Computed minimum optical phonon frequencies for crystals of space group C2/m

Below are 8 crystals of space group C2/m with their minimum optical phonon frequencies, calculated with PET-MAD-S 1.6 using UPET 0.3.1. No calculation was needed for the mean atomic mass. It is fixed by each formula.

| crystal | mean atomic mass (u) | min. optical phonon at Γ (cm⁻¹) |
|---|---|---|
| Y3Ga2N5 | 47.62 | -252 |
| HfGeN2 | 69.78 | -168 |
| Sn8Te4Se3S | 108.07 | -70 |
| Cu3SbTe4 | 102.85 | 24 |
| Pb6Te3Se2S | 151.33 | 28 |
| WMoN2 | 76.95 | 104 |
| Sc3AlIn2N6 | 39.63 | 119 |
| WMoSi2Ge2 | 80.20 | 146 |

The mean atomic mass does not follow the minimum optical phonon frequency in any clear way. By minimum optical phonon frequency, WMoSi2Ge2 comes out on top with 146 cm⁻¹ and Y3Ga2N5 at the bottom with -252 cm⁻¹. A negative frequency in this table stands for an imaginary one. It means the structure is not stable in this form.